**Table of crystals of space group P3m1 that contain phosphorus with density, lattice parameter a and formation energy**

Below are 6 crystals of space group P3m1 that contain phosphorus. The columns give their density, lattice parameter a and formation energy. These values come from optB88-vdW calculations in VASP 6.6.1. The mean atomic mass does not come from the calculations. The formula fixes it. Calculations of this kind do not show whether all of these crystals can be made. Some exist only on paper.

| crystal | density (g/cm³) | a (Å) | mean atomic mass (u) | formation energy (eV/atom) |
|---|---|---|---|---|
| GaB2As2P | 4.662 | 3.546 | 45 | 0.03 |
| Al3Ga3SbP5 | 3.530 | 3.959 | 47 | -0.45 |
| Al2GaAs2P | 3.734 | 3.995 | 51 | -0.54 |
| Al2InAsP2 | 3.611 | 4.044 | 51 | -0.50 |
| Ga2InAs2P | 4.899 | 4.102 | 73 | -0.27 |
| GaIn2As2P | 5.016 | 4.213 | 80 | -0.24 |

The lattice parameter a mostly grows with the mean atomic mass. A few crystals may break this pattern. Of all crystals here, GaIn2As2P has the largest lattice parameter a. Its value is 4.213 Å. The smallest lattice parameter a is that of GaB2As2P, at 3.546 Å. Split the table by whether the crystals contain indium. The 3 that do have a mean lattice parameter a of 4.120 Å. The rest have 3.833 Å.